Calculated density, band gap and volume per atom for crystals of space group Cm

This table covers 11 crystals of space group Cm. The columns give density, band gap and volume per atom, calculated with r2SCAN+rVV10 using VASP. Unlike the other columns, the mean atomic mass follows from the formula and was not calculated.

| crystal | density (g/cm³) | mean atomic mass (u) | band gap (eV) | volume per atom (Å³) |
|---|---|---|---|---|
| AlBN2 | 3.06 | 16.5 | 3.52 | 8.9 |
| Nb2O5 | 4.97 | 38.0 | 2.98 | 12.7 |
| Y2AlBN4 | 4.31 | 34.0 | 2.11 | 13.1 |
| Sc2Ge2Te4Se | 5.42 | 91.6 | 0.94 | 28.1 |
| MoTeSe | 7.18 | 100.8 | 0.79 | 23.3 |
| GeSnTe2 | 6.25 | 111.6 | 0.50 | 29.6 |
| In5Sb2P3 | 5.24 | 91.1 | 0.26 | 28.9 |
| TaNb3Sb2As2 | 9.14 | 106.6 | 0.00 | 19.4 |
| NbMoSn2Se3S5 | 4.92 | 68.6 | 0.00 | 23.2 |
| CoNi4Pt3Si8 | 8.82 | 69.0 | 0.00 | 13.0 |
| ZrNbMo4S12 | 4.68 | 52.9 | 0.00 | 18.8 |

The largest volume per atom belongs to GeSnTe2. The smallest belongs to AlBN2. The mean atomic mass and the volume per atom tend to rise together. One exception involves TaNb3Sb2As2 and In5Sb2P3. Of the two, TaNb3Sb2As2 has the higher mean atomic mass, 106.6 u to 91.1 u. Its volume per atom, at 19.4 Å³, is smaller than the 28.9 Å³ of In5Sb2P3. CoNi4Pt3Si8 and ZrNbMo4S12 are another exception. CoNi4Pt3Si8 has the higher mean atomic mass, at 69.0 u against 52.9 u. Yet its volume per atom is smaller, at 13.0 Å³ against 18.8 Å³. A similar mean atomic mass does not mean a similar volume per atom. NbMoSn2Se3S5 and CoNi4Pt3Si8 have 68.6 u and 69.0 u, but 23.2 Å³ and 13.0 Å³. The mean volume per atom is 27.0 Å³ among the 3 crystals that contain tellurium. It is 17.2 Å³ among the others.

The calculations say nothing about whether each crystal can be made. Some are only known on paper.